# Computed bulk modulus, linear thermal expansion coefficient at 300 K, heat capacity at 300 K and Poisson's ratio of crystals that contain zinc

We calculated the bulk modulus, linear thermal expansion coefficient at 300 K, heat capacity at 300 K and Poisson's ratio of 14 crystals that contain zinc with PET-OMAD-S. The calculations were run in UPET, and the results are collected in the table below.

| crystal | bulk modulus (GPa) | linear thermal expansion at 300 K (×10⁻⁶/K) | isobaric heat capacity at 300 K (J/(K·mol of atoms)) | Poisson's ratio |
|---|---|---|---|---|
| Zn4Te3Se (P-4m2) | 50.93 | 10.6 | 24.21 | 0.2985 |
| MgZn3Se4 (Cm) | 56.61 | 7.1 | 23.61 | 0.3272 |
| MgZn3Se4 (P-43m) | 57.07 | 6.4 | 23.58 | 0.3190 |
| ZnSnAs2 (I-42d) | 58.17 | 6.2 | 23.73 | 0.2857 |
| Zn3HgSe4 (P-43m) | 59.06 | 6.5 | 23.94 | 0.3200 |
| SrZn2P2 (P-3m1) | 68.07 | 11.7 | 23.41 | 0.2298 |
| ZnBeSe2 (P-4m2) | 68.72 | 7.2 | 22.01 | 0.2653 |
| LuZn (CsCl type) | 73.64 | 13.9 | 24.85 | 0.2843 |
| ZnS (wurtzite) | 75.39 | 8.5 | 22.67 | 0.2988 |
| ZnS (P6_3mc) | 75.97 | 6.8 | 22.62 | 0.3039 |
| Zn3BeS4 (P-43m) | 80.02 | 6.3 | 21.62 | 0.2860 |
| ZnBe2Cu3 (P-3m1) | 134.67 | 15.8 | 22.60 | 0.3234 |
| ZnGeO3 (R-3) | 180.48 | 7.2 | 18.93 | 0.3654 |
| ZnAlRh2 (P4/mmm) | 191.45 | 9.9 | 23.30 | 0.2838 |

Sorting the table by the Poisson's ratio leaves the linear thermal expansion coefficient at 300 K without any clear pattern. A similar Poisson's ratio does not guarantee a similar linear thermal expansion coefficient at 300 K. For MgZn3Se4 (Cm) and ZnBe2Cu3 the Poisson's ratio is 0.3272 and 0.3234, while the linear thermal expansion coefficient at 300 K is 7.1 ×10⁻⁶/K and 15.8 ×10⁻⁶/K. Among these crystals the Poisson's ratio is highest for ZnGeO3 and lowest for SrZn2P2, with values of 0.3654 and 0.2298.